This table holds the maximum gap near the Fermi level and distance to the site's neighbours of 10 point defects in crystals that contain selenium. The numbers come from GFN1-xTB calculations run in tblite.

```
crystal  crystal structure                             defect  max. gap near the Fermi level (eV)  mean distance to neighbours (Å)
WSe2              P6_3/mmc         Bi-doped, cell of 24 atoms                                 0.4                           2.8478
WSeS                     –                    8.33% Cr, sheet                                 1.3                           2.3735
ZrSeS                    –  Sb-doped, sheet, cell of 36 atoms                                 0.4                           2.8475
Mo2SeS3               P3m1         As-doped, cell of 24 atoms                                 0.9                           2.6042
W4SeS7                P3m1         As-doped, cell of 48 atoms                                 1.0                           2.5448
PtSeS                    –  Bi-doped, sheet, cell of 36 atoms                                 1.0                           2.7080
Mo4SeS7                 Pm                           14.3% As                                 0.5                           2.6263
WMoSe4                   –                      25% Cr, sheet                                 0.9                           2.4183
Mo2Se3S               P3m1         Sb-doped, cell of 24 atoms                                 0.7                           2.8509
MoSeS                    –  Bi-doped, sheet, cell of 36 atoms                                 0.4                           2.7255
```

Compare the distance to the site's neighbours and maximum gap near the Fermi level columns. Mostly, where the distance to the site's neighbours is larger, the maximum gap near the Fermi level is smaller. Not all crystals follow it. Sb-doped Mo2Se3S has a larger distance to the site's neighbours than Bi-doped MoSeS, 2.8509 Å versus 2.7255 Å. Its maximum gap near the Fermi level, however, is larger: 0.7 eV versus 0.4 eV.

Compare Bi-doped PtSeS and Bi-doped MoSeS. The distance to the site's neighbours is nearly equal (2.7080 Å and 2.7255 Å). The maximum gap near the Fermi level, however, is 1.0 eV and 0.4 eV. Group the crystals by whether they contain tungsten. The 4 that do have a mean distance to the site's neighbours of 2.5461 Å. Those that do not have a mean of 2.7271 Å. Sb-doped Mo2Se3S has the largest distance to the site's neighbours in the table, with 2.8509 Å. WSeS with 8.33% Cr has the smallest distance to the site's neighbours, with 2.3735 Å.